Numerical results for films with (10-10) faces: ionisation energy, electron affinity and band gap

Listed below are 8 films with (10-10) faces with their ionisation energy, electron affinity and band gap, calculated in VASP at the HSE06 level.

```
crystal            crystal structure             film  ionisation energy (eV)  electron affinity (eV)  band gap (eV)
AlCuO2(10-10)               P6_3/mmc           12.3 Å                    5.52                    2.63           2.89
CsIBr2(10-10)                   R-3m           14.8 Å                    6.59                    3.60           2.98
SiSn(10-10)                    P-3m1  7.3 Å, H-capped                    4.96                    3.36           1.59
GaSiO3(10-10)                  P-31m            8.1 Å                    8.20                    3.63           4.57
ScGaN2(10-10)                   R-3m            3.6 Å                    4.70                    2.99           1.72
MgZn3Cd2S6(10-10)               P31m           17.6 Å                    6.78                    3.57           3.21
In2S3(10-10)                    R-3c            7.6 Å                    7.06                    4.51           2.55
Mg3N2(10-10)                P6_3/mmc           12.0 Å                    3.92                    2.66           1.25
```

The electron affinity is largest for In2S3(10-10), at 4.51 eV, and smallest for AlCuO2(10-10), at 2.63 eV. As a tendency, the crystals with the higher ionisation energies also have the larger electron affinities. Compared with ScGaN2(10-10), AlCuO2(10-10) has a higher ionisation energy (5.52 eV against 4.70 eV) but an electron affinity that is smaller (2.63 eV against 2.99 eV). This pair runs against the tendency.